The table lists the effective hole mass and band gap of 15 crystals that contain tin, calculated with PBE in GPAW. The crystal structures had been relaxed with PBEsol before these calculations. The column for mean atomic mass follows from the formula of each crystal and does not depend on the calculations.

```
crystal       structure  mean atomic mass (u)  hole mass (mₑ)  band gap (eV)
TiSnSe4             I-4                    80             0.5            0.5
Si4SnC5            P3m1                    29             0.6            0.6
GeSnSeS          Pmc2_1                    76             0.3            0.7
Si3SnC4            Amm2                    31             0.5            0.9
SnO2           P4_2/nmc                    50             1.1            1.0
BaSnPCl             R3m                    81             0.9            1.1
SrSnPCl             R3m                    68             0.9            1.3
K2SnSe3             P-1                    72             0.8            1.7
Cs2BaSnBr5Cl       Amm2                    96             0.3            1.9
Hf2GeSnO8          Immm                    56             1.7            2.1
SiSnS4              I-4                    46             0.8            2.2
Si2GeSnO8            Pm                    31             1.4            2.4
SnSeO4             Pnma                    44             1.3            2.7
Hf3SnO8            Amm2                    65             1.5            3.1
Si3SnO8              C2                    28             3.8            3.6
```

Grouping the crystals shows that the 6 which contain oxygen reach a mean effective hole mass of 1.8 mₑ, against 0.6 mₑ for the others. As a tendency, the effective hole mass increases with the band gap, so crystals with a larger band gap mostly show a larger effective hole mass. The tendency does not hold for Cs2BaSnBr5Cl and SnO2. Although the band gap of Cs2BaSnBr5Cl is larger (1.9 eV against 1.0 eV), its effective hole mass is smaller (0.3 mₑ against 1.1 mₑ). The comparison of SnSeO4 and Hf2GeSnO8 gives one more exception. For SnSeO4, the band gap is 2.7 eV and the effective hole mass is 1.3 mₑ, while for Hf2GeSnO8 they are 2.1 eV and 1.7 mₑ, so here the larger band gap comes with an effective hole mass that is smaller.

PBE usually gives band gaps that are smaller than the measured values.